A computational survey of elastic constant C12 and Fermi velocity in crystals that contain copper

Here I report calculated elastic constant C12 and Fermi velocity for 11 crystals that contain copper. All values come from PBEsol calculations carried out in VASP.

```json
[
  {"crystal": "InCuAgPd (F-43m)", "C12 (GPa)": 139, "mean Fermi velocity (×10⁵ m/s)": 11.107},
  {"crystal": "Al3Cu (P-3m1)", "C12 (GPa)": 69, "mean Fermi velocity (×10⁵ m/s)": 10.058},
  {"crystal": "Cu2AgGe (Heusler)", "C12 (GPa)": 125, "mean Fermi velocity (×10⁵ m/s)": 9.952},
  {"crystal": "AlCu (P4/nmm)", "C12 (GPa)": 126, "mean Fermi velocity (×10⁵ m/s)": 9.565},
  {"crystal": "CuPt (R-3m)", "C12 (GPa)": 163, "mean Fermi velocity (×10⁵ m/s)": 7.453},
  {"crystal": "AlCuAgIr (P3m1)", "C12 (GPa)": 123, "mean Fermi velocity (×10⁵ m/s)": 6.656},
  {"crystal": "Li2CuSb (Heusler)", "C12 (GPa)": 58, "mean Fermi velocity (×10⁵ m/s)": 6.535},
  {"crystal": "CuPt2W (P4/mmm)", "C12 (GPa)": 123, "mean Fermi velocity (×10⁵ m/s)": 5.925},
  {"crystal": "NiCu2Ag (P-3m1)", "C12 (GPa)": 136, "mean Fermi velocity (×10⁵ m/s)": 5.387},
  {"crystal": "CuS (wurtzite)", "C12 (GPa)": 81, "mean Fermi velocity (×10⁵ m/s)": 4.522},
  {"crystal": "Co2Cu (P-3m1)", "C12 (GPa)": 140, "mean Fermi velocity (×10⁵ m/s)": 3.686}
]
```

No consistent trend links the elastic constant C12 to the Fermi velocity among these crystals. Cu2AgGe and CuPt2W have nearly the same elastic constant C12 (125 GPa and 123 GPa) but clearly different Fermi velocities (9.952 ×10⁵ m/s and 5.925 ×10⁵ m/s). The elastic constant C12 ranges from 58 GPa for Li2CuSb to 163 GPa for CuPt.